The table lists the elastic constant C11, volume per atom and basal-plane product of resistivity and mean free path of 12 crystals of space group P3m1 that contain tin, all calculated with PBEsol in the unnamed code.

```
crystal    C11 (GPa)  volume per atom (Å³)  basal-plane product of resistivity and mean free path (×10⁻¹⁶ Ω m²)
Cu2AuSn       115.37                 16.38                                                                7.994
AuPd2Sn       129.95                 17.42                                                                9.995
CuAuPd2Sn     172.13                 17.49                                                                9.493
NiAuPdSn      133.85                 17.70                                                               11.216
CuAuPdSn2     136.59                 18.67                                                               11.360
InAuPd2Sn     179.15                 18.92                                                                9.970
GaAuPdSn      113.52                 19.20                                                                9.242
InNiAuSn      139.34                 19.21                                                                7.625
AuPd2SnSb     153.78                 19.38                                                               12.405
InAuPdSn      117.98                 20.81                                                                8.179
AuPdSnSb      136.75                 21.33                                                               10.278
InAu2SnSb      82.66                 23.86                                                               10.128
```

We find no clear connection between the elastic constant C11 and the basal-plane product of resistivity and mean free path among these crystals. For InNiAuSn the elastic constant C11 is 139.34 GPa and for AuPdSnSb it is 136.75 GPa, almost the same, but the basal-plane product of resistivity and mean free path reaches 7.625 ×10⁻¹⁶ Ω m² and 10.278 ×10⁻¹⁶ Ω m² respectively.

Some of these crystals exist only on paper, and calculations of this kind do not show whether all of them can be made.